We run rev-vdW-DF2 calculations in VASP on 11 crystals of two elements and collect their density of states near the Fermi level, formation energy, density and mean nearest-neighbour distance in the table below.

| crystal | DOS within 0.2 eV of the Fermi level (states/eV per atom) | formation energy (eV/atom) | density (g/cm³) | mean nearest-neighbour distance (Å) |
|---|---|---|---|---|
| SnTe (Pnma) | 0.027 | -0.28 | 6.4 | 2.98 |
| GaTe (NiAs type) | 0.289 | -0.22 | 6.3 | 2.96 |
| GeSe (NiAs type) | 0.144 | -0.17 | 5.5 | 2.85 |
| GeSe2 (P6_3/mmc) | 0.516 | 0.03 | 5.8 | 2.71 |
| HfSi2 (fluorite) | 0.766 | 0.24 | 6.4 | 2.70 |
| AlRh (CsCl type) | 0.274 | -1.07 | 8.1 | 2.59 |
| PdSe2 (CdI2 type) | 0.422 | -0.30 | 7.4 | 2.54 |
| Nb2P3 (P-6m2) | 0.603 | -0.74 | 5.5 | 2.37 |
| Sn3C2 (Imm2) | 0.431 | 0.90 | 6.6 | 2.31 |
| NiSe (zinc blende) | 1.017 | -0.19 | 6.1 | 2.30 |
| Zr3N (P6_322) | 0.700 | -1.04 | 6.6 | 2.26 |

NiSe has the highest density of states near the Fermi level in the table, 1.017 states/eV per atom, and SnTe has the lowest, 0.027 states/eV per atom. Mean nearest-neighbour distance and density of states near the Fermi level tend to pull in opposite directions here: a larger mean nearest-neighbour distance usually comes with a lower density of states near the Fermi level.

Not every pair follows it. HfSi2 has a mean nearest-neighbour distance of 2.70 Å and Sn3C2 one of 2.31 Å, but the density of states near the Fermi level of HfSi2 is 0.766 states/eV per atom, which is higher than the 0.431 states/eV per atom of Sn3C2. Now look at GeSe2 and AlRh, which give another exception. The mean nearest-neighbour distance of GeSe2 is larger (2.71 Å versus 2.59 Å), but its density of states near the Fermi level comes out higher than that of AlRh (0.516 states/eV per atom versus 0.274 states/eV per atom). For Sn3C2 we find a mean nearest-neighbour distance of 2.31 Å and a density of states near the Fermi level of 0.431 states/eV per atom. For NiSe the mean nearest-neighbour distance is about the same, 2.30 Å, but the density of states near the Fermi level is clearly different, 1.017 states/eV per atom.